## Point defects in crystals that contain copper: substitution energy, distance to the site's neighbours and change in volume per atom

Calculated values of substitution energy, distance to the site's neighbours and change in volume per atom for 14 point defects in crystals that contain copper follow. Method: PBEsol. Program: GPAW.

```
crystal     crystal structure                                                             defect  substitution energy (eV)  mean distance to neighbours (Å)  change in volume (%)
Cu2O                    Pn-3m                                         Ni-doped, cell of 24 atoms                       0.5                             1.83                  −1.8
CuH                  wurtzite                                         Hg-doped, cell of 36 atoms                       1.5                             2.19                   3.7
VCu3S4                  I-42m                                         Ti-doped, cell of 32 atoms                      −0.9                             2.28                   0.8
Cu2HgSiTe4              I-42m                                          B-doped, cell of 32 atoms                       1.0                             2.30                  −2.6
GaCuSe2                 I-42d                                         Co-doped, cell of 32 atoms                       1.1                             2.33                   0.0
Cu3TeS3Cl                 R3m                                         Se-doped, cell of 32 atoms                       1.4                             2.37                   0.1
LiBeCuIr                F-43m                                         Pt-doped, cell of 32 atoms                      −0.9                             2.41                   1.0
Cu2HgSiSe4                I-4                                         Ge-doped, cell of 32 atoms                       0.3                             2.43                   0.9
Cu                        fcc                                         Co-doped, cell of 27 atoms                       0.6                             2.51                  −0.3
GaCuS2                  I-42d                                         Sn-doped, cell of 32 atoms                       1.7                             2.56                   2.3
CdCu2SnSe4              I-42m                                         In-doped, cell of 32 atoms                      −0.3                             2.59                  −0.2
InCuSe2                 I-42d                                         Cd-doped, cell of 32 atoms                       0.2                             2.62                  −0.3
NbCu3Se4                P-42m  Ta-doped, −3% biaxial strain in the (001) plane, cell of 32 atoms                       0.1                             2.63                   0.1
AlCuTe2                 I-42d                                         Ga-doped, cell of 32 atoms                       0.2                             2.64                   0.0
```

Sorting by the substitution energy gives no recognizable order in the change in volume per atom. Averaged over the 3 crystals that contain tellurium, the change in volume per atom is −0.8 %. Averaged over the others, it is 0.6 %.